The table lists the volume per atom and density of 12 crystals that contain zinc, calculated with PBE in VASP 6.6.1. The column for mean atomic mass comes from the formula, not from the calculations.

```
crystal      structure  volume per atom (Å³)  density (g/cm³)  mean atomic mass (u)
ZnBi3        ReO3 type                 41.28             6.96                173.08
ZnCd2Te3          R-3m                 28.93             6.44                112.17
Zn2BeTe3            P1                 27.06             5.34                 87.10
ZnCd2Se2S       P4/mmm                 25.11             5.29                 80.03
Zn5BeSe6            C2                 22.53             4.97                 67.48
ZnBe3Se         P6_3mc                 21.56             2.64                 34.28
Zn2BeSe3         I-4m2                 21.39             4.87                 62.78
Zn3InN3          Pm-3m                 16.26             5.15                 50.43
ZnBe4Te           P6mm                 15.47             4.10                 38.17
Zn2W       cubic Laves                 14.00            12.44                104.87
ZnH        zinc blende                 10.99             5.01                 33.19
Zn2BeO3           P3m1                 10.53             4.93                 31.29
```

There is a tendency for the volume per atom to be larger when the mean atomic mass is higher. Zn2W and ZnBe3Se go against this tendency. Zn2W has the higher mean atomic mass (104.87 u against 34.28 u), yet its volume per atom is smaller: 14.00 Å³ against 21.56 Å³. ZnBi3 has the largest volume per atom in the table, 41.28 Å³, and Zn2BeO3 has the smallest volume per atom, 10.53 Å³. Volumes calculated with PBE are usually a little larger than measured ones. The densities are therefore slightly too low.